## Films that contain arsenic: ionisation energy, minimum direct gap, surface energy and electron affinity

For 16 films that contain arsenic, the table reports the ionisation energy, minimum direct gap, surface energy and electron affinity. These are calculated values: VASP 6.6.1 was used with PBE throughout.

```json
[
  {"crystal": "Al2Ga2AsP3(11-20)", "crystal structure": "R3m", "film": "3.9 Å", "ionisation energy (eV)": 5.715, "minimum direct gap (eV)": 2.10, "surface energy (J/m²)": 0.6, "electron affinity (eV)": 3.7},
  {"crystal": "Ga2AsP(100)", "crystal structure": "Pmn2_1", "film": "7.9 Å", "ionisation energy (eV)": 5.346, "minimum direct gap (eV)": 1.76, "surface energy (J/m²)": 0.5, "electron affinity (eV)": 3.8},
  {"crystal": "Al2AsP(11-20)", "crystal structure": "R3m", "film": "11.9 Å", "ionisation energy (eV)": 5.476, "minimum direct gap (eV)": 1.53, "surface energy (J/m²)": 0.8, "electron affinity (eV)": 4.4},
  {"crystal": "ZnSnAsP(010)", "crystal structure": "Cc", "film": "4.1 Å", "ionisation energy (eV)": 5.217, "minimum direct gap (eV)": 1.31, "surface energy (J/m²)": 0.5, "electron affinity (eV)": 4.2},
  {"crystal": "Al2GaAs3(100)", "crystal structure": "Imm2", "film": "10.2 Å", "ionisation energy (eV)": 5.190, "minimum direct gap (eV)": 1.25, "surface energy (J/m²)": 0.7, "electron affinity (eV)": 4.4},
  {"crystal": "Al3AsP2(100)", "crystal structure": "Pmn2_1", "film": "9.9 Å", "ionisation energy (eV)": 5.578, "minimum direct gap (eV)": 1.16, "surface energy (J/m²)": 0.8, "electron affinity (eV)": 4.6},
  {"crystal": "Ga2InAsP2(100)", "crystal structure": "Imm2", "film": "6.1 Å", "ionisation energy (eV)": 5.149, "minimum direct gap (eV)": 0.97, "surface energy (J/m²)": 0.6, "electron affinity (eV)": 4.6},
  {"crystal": "AlGaAsN(11-20)", "crystal structure": "P3m1", "film": "7.1 Å", "ionisation energy (eV)": 4.872, "minimum direct gap (eV)": 0.86, "surface energy (J/m²)": 0.0, "electron affinity (eV)": 4.0},
  {"crystal": "AlIn4As5(010)", "crystal structure": "Cm", "film": "6.5 Å", "ionisation energy (eV)": 5.001, "minimum direct gap (eV)": 0.85, "surface energy (J/m²)": 0.5, "electron affinity (eV)": 4.5},
  {"crystal": "AlGa2As3(100)", "crystal structure": "I-4m2", "film": "6.1 Å", "ionisation energy (eV)": 5.125, "minimum direct gap (eV)": 0.81, "surface energy (J/m²)": 0.7, "electron affinity (eV)": 4.8},
  {"crystal": "In2AsP(11-20)", "crystal structure": "R3m", "film": "10.7 Å", "ionisation energy (eV)": 5.007, "minimum direct gap (eV)": 0.79, "surface energy (J/m²)": 0.5, "electron affinity (eV)": 4.2},
  {"crystal": "In3Sb2As(100)", "crystal structure": "I-4m2", "film": "9.2 Å", "ionisation energy (eV)": 4.604, "minimum direct gap (eV)": 0.57, "surface energy (J/m²)": 0.4, "electron affinity (eV)": 4.0},
  {"crystal": "Ga2AsN(11-20)", "crystal structure": "R3m", "film": "7.3 Å", "ionisation energy (eV)": 4.909, "minimum direct gap (eV)": 0.57, "surface energy (J/m²)": 0.2, "electron affinity (eV)": 4.4},
  {"crystal": "K2PdAs2(100)", "crystal structure": "Cmcm", "film": "6.6 Å", "ionisation energy (eV)": 1.809, "minimum direct gap (eV)": 0.49, "surface energy (J/m²)": 0.2, "electron affinity (eV)": 1.3},
  {"crystal": "Cs6InAs3(010)", "crystal structure": "P2_1/m", "film": "6.5 Å", "ionisation energy (eV)": 1.865, "minimum direct gap (eV)": 0.28, "surface energy (J/m²)": 0.1, "electron affinity (eV)": 1.6},
  {"crystal": "Al5As2N3(100)", "crystal structure": "I-4m2", "film": "3.5 Å", "ionisation energy (eV)": 3.731, "minimum direct gap (eV)": 0.22, "surface energy (J/m²)": 0.6, "electron affinity (eV)": 3.5}
]
```

The largest minimum direct gap in the table belongs to Al2Ga2AsP3(11-20), at 2.10 eV. The smallest belongs to Al5As2N3(100), at 0.22 eV. Crystals with a higher ionisation energy mostly have a larger minimum direct gap as well, though not in every case. In2AsP(11-20) and AlGaAsN(11-20) go against this tendency. The ionisation energy of In2AsP(11-20) (5.007 eV) is higher than that of AlGaAsN(11-20) (4.872 eV), yet its minimum direct gap (0.79 eV) is smaller than the minimum direct gap of AlGaAsN(11-20) (0.86 eV). The 7 crystals that contain phosphorus have a mean minimum direct gap of 1.37 eV, and the others one of 0.66 eV.